# Young's modulus, bulk modulus and Poisson's ratio across crystals that contain selenium

Using VASP 6.6.1 with PBE, we computed the Young's modulus, bulk modulus and Poisson's ratio of 14 crystals that contain selenium. The table summarizes the results.

| crystal | structure | Young's modulus (GPa) | bulk modulus (GPa) | Poisson's ratio |
|---|---|---|---|---|
| MgSe | rock salt | 102.00 | 61.19 | 0.22 |
| Ge2Sn2Te3Se | Cm | 45.77 | 30.06 | 0.25 |
| LiPSe2 | P4/mmm | 89.98 | 62.67 | 0.26 |
| NaInSe | P4/mmm | 25.30 | 18.77 | 0.28 |
| Rb8SeS3 | Pm-3m | 18.82 | 15.19 | 0.29 |
| MgZn3Se4 | P-43m | 59.85 | 53.06 | 0.31 |
| Mg2Zn2TeSe3 | Fmm2 | 50.48 | 46.93 | 0.32 |
| Zn2Cd3TeSe4 | Cm | 47.95 | 46.58 | 0.33 |
| ZnCdSeS | P3m1 | 53.33 | 52.40 | 0.33 |
| MgHgTeSe | R3m | 36.80 | 37.47 | 0.34 |
| Cd3Hg2Te4Se | I-4m2 | 35.44 | 36.40 | 0.34 |
| Mg3CdTe2Se2 | Cmm2 | 37.88 | 39.14 | 0.34 |
| Zn4TeSeO2 | P-42m | 66.86 | 73.61 | 0.35 |
| CdHg2Se3 | P3m1 | 37.97 | 43.41 | 0.35 |

Looking across the table, bulk modulus and Young's modulus mostly move together, a higher bulk modulus usually meaning a higher Young's modulus. Compare MgHgTeSe and Ge2Sn2Te3Se: MgHgTeSe has the higher bulk modulus, 37.47 GPa against 30.06 GPa, yet its Young's modulus of 36.80 GPa is lower than the 45.77 GPa found for Ge2Sn2Te3Se. Likewise, the Young's modulus of Zn4TeSeO2 is lower than that of MgSe (66.86 GPa against 102.00 GPa), even though Zn4TeSeO2 has the higher bulk modulus, 73.61 GPa compared with 61.19 GPa. Of all entries, MgSe has the highest Young's modulus, at 102.00 GPa, and Rb8SeS3 the lowest, at 18.82 GPa.